This brief collects calculated values of band gap, ionisation energy and electron affinity for 6 films that contain indium. All calculations were done with PBEsol in GPAW with local orbitals. The structures used here come from an earlier relaxation with PBE.

| crystal | crystal structure | film | band gap (eV) | ionisation energy (eV) | electron affinity (eV) |
|---|---|---|---|---|---|
| InN(11-20) | wurtzite | 7.1 Å | 0.572 | 5.466 | 4.895 |
| Al5Ga3In2N10(11-20) | – | 8 Å, In at the surface | 1.254 | 5.281 | 4.027 |
| GaInSb2(11-20) | P3m1 | 4.5 Å | 1.384 | 4.961 | 3.578 |
| AlGaInAs3(010) | Imm2 | 4.2 Å | 1.401 | 5.161 | 3.760 |
| In2S3(0001) | R-3c | 8.9 Å | 1.714 | 6.804 | 5.091 |
| CsInI2(10-10) | P-3m1 | 4.5 Å | 2.301 | 5.080 | 2.778 |

Among these crystals, In2S3(0001) has the highest ionisation energy (6.804 eV) and GaInSb2(11-20) the lowest (4.961 eV). In most cases, a crystal whose ionisation energy is higher also has a larger electron affinity. One exception is CsInI2(10-10). Its ionisation energy of 5.080 eV is higher than the 4.961 eV of GaInSb2(11-20), but its electron affinity, 2.778 eV, is smaller than that of GaInSb2(11-20), 3.578 eV. The 3 crystals that contain gallium have a mean ionisation energy of 5.134 eV, while the others have a mean of 5.783 eV.